For 12 crystals that contain gallium we collect here the formation energies, obtained from calculations with PBEsol in VASP 6.6.1. The mean atomic mass is included for reference. It comes from the formula, not from the calculations.

| crystal | formation energy (eV/atom) | mean atomic mass (u) |
|---|---|---|
| GaAu2Sn2Sb (P-4m2) | -0.097 | 137.1 |
| GaTlTe2 (P4/mmm) | -0.012 | 132.3 |
| YGaPb (P-62m) | -0.423 | 121.9 |
| GaCuHg2Se3S (Cm) | -0.330 | 100.4 |
| Ga5Hg (P-6m2) | 0.050 | 91.5 |
| AlGa3Sb2As2 (Pmm2) | -0.194 | 78.7 |
| GaInAsP (I-4m2) | -0.240 | 72.6 |
| ScGaAs2 (R-3m) | -0.544 | 66.1 |
| BaHfGa2O6 (P4/mmm) | -2.316 | 55.1 |
| YScGaN3 (Cm) | -1.295 | 40.9 |
| Al2Ga4P3N3 (Pm) | -0.469 | 39.0 |
| Sc4GaInN6 (Pmmm) | -1.341 | 37.4 |

In this set, no crystal exceeds Ga5Hg in formation energy (0.050 eV/atom), and none falls below BaHfGa2O6 (-2.316 eV/atom). The formation energy and the mean atomic mass broadly go together: where the formation energy is higher, the mean atomic mass is usually higher as well. A counterexample is provided by AlGa3Sb2As2 and YGaPb. With a formation energy of -0.194 eV/atom, AlGa3Sb2As2 lies above YGaPb at -0.423 eV/atom, but its mean atomic mass, at 78.7 u, is lower than the 121.9 u found for YGaPb. For Ga5Hg and GaAu2Sn2Sb, the formation energy values are 0.050 eV/atom and -0.097 eV/atom, respectively, so Ga5Hg has the higher formation energy. Its mean atomic mass of 91.5 u is nevertheless lower than the 137.1 u of GaAu2Sn2Sb, which again goes against the tendency. Averaged over the 3 crystals that contain scandium, the formation energy is -1.060 eV/atom, compared with -0.448 eV/atom for the remaining ones.

A word of caution is in order. Such calculations do not establish that all of these crystals can be made, and some exist only on paper.